### Crystals of space group C222: minimum optical phonon frequency, formation energy and Young's modulus

All values below are calculated results, not measurements: minimum optical phonon frequency, formation energy and Young's modulus of 14 crystals of space group C222, obtained with PET-OMAD-S using UPET 0.3.1.

```
crystal	min. optical phonon at Γ (cm⁻¹)	formation energy (eV/atom)	Young's modulus (GPa)
HfNb2Si6	114.3	-0.63	266
TiTa2Si6	112.2	-0.61	287
Ta2NbSi6	121.7	-0.61	301
HfTa2Si6	102.6	-0.58	282
ZrTa2MoSi8	123.2	-0.57	276
Ta2MoSi6	129.3	-0.56	306
HfV2Si6	120.9	-0.54	280
Ta2WSi6	127.1	-0.51	315
W2MoSi6	145.1	-0.45	334
Ga4Cu2AsPSe4	60.0	-0.42	81
Ga6AsP5	80.3	-0.38	109
Al8Cu3Pt	59.7	-0.31	87
V2WGe6	118.8	-0.18	263
AlIn4BAs6	48.6	-0.10	80
```

The highest minimum optical phonon frequency in the table belongs to W2MoSi6 (145.1 cm⁻¹), the lowest to AlIn4BAs6 (48.6 cm⁻¹). There is a positive tendency between minimum optical phonon frequency and Young's modulus. Where the minimum optical phonon frequency is higher, the Young's modulus is mostly higher too. The tendency breaks for ZrTa2MoSi8 and TiTa2Si6. Although the minimum optical phonon frequency of ZrTa2MoSi8 (123.2 cm⁻¹) is higher than that of TiTa2Si6 (112.2 cm⁻¹), the Young's modulus of ZrTa2MoSi8 (276 GPa) is lower than that of TiTa2Si6 (287 GPa). Another case of this kind concerns V2WGe6 and HfTa2Si6. Of the two, V2WGe6 has the higher minimum optical phonon frequency, 118.8 cm⁻¹ as opposed to 102.6 cm⁻¹, whereas its Young's modulus is lower: 263 GPa against 282 GPa for HfTa2Si6. 3 of the crystals contain arsenic. Their mean minimum optical phonon frequency is 63.0 cm⁻¹, compared with 115.9 cm⁻¹ for the rest. Minimum optical phonon frequency decreases steadily down the group: HfV2Si6 120.9 cm⁻¹, HfNb2Si6 114.3 cm⁻¹, HfTa2Si6 102.6 cm⁻¹.